We report the formation energy and mean nearest-neighbour distance of 12 crystals that contain bromine. The values were obtained from r2SCAN calculations in VASP.

```
crystal,formation energy (eV/atom),mean nearest-neighbour distance (Å)
CaFeBrO2 (C2/m),-2.2318,2.21
RbS3Br (R3m),-0.4339,2.55
Th2BrN2Cl (P4mm),-2.3945,2.66
RbInBr4 (P2_1/c),-1.4414,2.76
NaBr (P6_3/mmc),-1.8508,2.87
NaAuBr2 (R-3m),-0.8689,2.92
NaBr (rock salt),-1.9072,2.97
Cs3MnBr5 (I4/mcm),-1.9189,3.02
Cs2GeSnBr6 (P4/mmm),-1.3944,3.04
CsPbBr3 (Pnma),-1.6165,3.12
K2BrCl (Cm),-2.1472,3.19
BaBr2 (fluorite),-2.6705,3.34
```

We find no clear link between the formation energy and the mean nearest-neighbour distance in this set. The largest mean nearest-neighbour distance in the table belongs to BaBr2, at 3.34 Å, and the smallest mean nearest-neighbour distance to CaFeBrO2, at 2.21 Å. Whether all of these crystals can be made is not settled by such calculations. Some of them exist only on paper.